# The density, minimum optical phonon frequency and maximum zone-centre phonon frequency without LO shift of crystals that contain silicon

The following table holds the density, minimum optical phonon frequency and maximum zone-centre phonon frequency without LO shift of 8 crystals that contain silicon. Each value was obtained from a PBEsol calculation in VASP 6.6.1.

| crystal | structure | density (g/cm³) | min. optical phonon at Γ (cm⁻¹) | max. phonon at Γ, no LO shift (cm⁻¹) |
|---|---|---|---|---|
| CoCuSiGe | Pmc2_1 | 7.206 | 124.7 | 384 |
| Ni2SiGe | P2_1/m | 7.256 | 127.1 | 389 |
| YbSi | Cmcm | 7.479 | 83.7 | 395 |
| ZnAu2SiSe2S2 | C2 | 6.806 | 39.6 | 453 |
| Si7Ge | Amm2 | 2.746 | 86.1 | 500 |
| Si2GeSn3N8 | Cm | 6.431 | 99.1 | 860 |
| Li4SiO4 | Cmcm | 2.459 | 94.5 | 922 |
| BaGaSiH | P3m1 | 4.929 | 116.8 | 1136 |

Of all crystals in the table, YbSi has the highest density, at 7.479 g/cm³. The lowest density belongs to Li4SiO4, at 2.459 g/cm³. The density and the maximum zone-centre phonon frequency without LO shift broadly run in opposite directions. YbSi and CoCuSiGe form an exception. The density of YbSi (7.479 g/cm³) is higher than that of CoCuSiGe (7.206 g/cm³). Even so, the maximum zone-centre phonon frequency without LO shift of YbSi (395 cm⁻¹) is higher than that of CoCuSiGe (384 cm⁻¹). A calculation of this kind does not prove that a crystal can be made. Some of the crystals here exist only on paper.